Distance to the site's neighbours and change in volume per atom of point defects in crystals that contain rubidium

Below, the distance to the site's neighbours and change in volume per atom of 11 point defects in crystals that contain rubidium are shown. These values were obtained from PBEsol calculations in VASP.

| crystal | crystal structure | defect | mean distance to neighbours (Å) | change in volume (%) |
|---|---|---|---|---|
| Rb3Sb | P6_3/mmc | Ge-doped, cell of 24 atoms | 3.9179 | 0.3 |
| Rb2PtCl6 | Fm-3m | Ba-doped, cell of 36 atoms | 3.3549 | -2.7 |
| RbK2Cl3 | Immm | 10% Ba | 3.0586 | 3.5 |
| Rb2Zr3OF12 | R-3m | Tl-doped, cell of 36 atoms | 2.8280 | -0.2 |
| Rb2AgSb | Cmcm | 25% Mg | 2.7443 | 1.5 |
| Rb2Pd3Se4 | Fddd | Au-doped, cell of 36 atoms | 2.5749 | 0.9 |
| CsRbSCl6 | F-43m | Ga-doped, cell of 36 atoms | 2.3769 | -0.4 |
| RbNiCl3 | P6_3/mmc | Cr-doped, cell of 30 atoms | 2.3285 | -0.3 |
| RbKNb2O6 | Amm2 | 16.7% N | 1.9958 | 22.5 |
| RbAgF3 | I4/mcm | 16.7% O | 1.9635 | -0.4 |
| Rb2MnF4 | I4/mmm | Al-doped, cell of 28 atoms | 1.8394 | 0.4 |

The change in volume per atom ranges from -2.7 % for Ba-doped Rb2PtCl6 to 22.5 % for RbKNb2O6 with 16.7% N. In this table, no clear relation is seen between change in volume per atom and distance to the site's neighbours.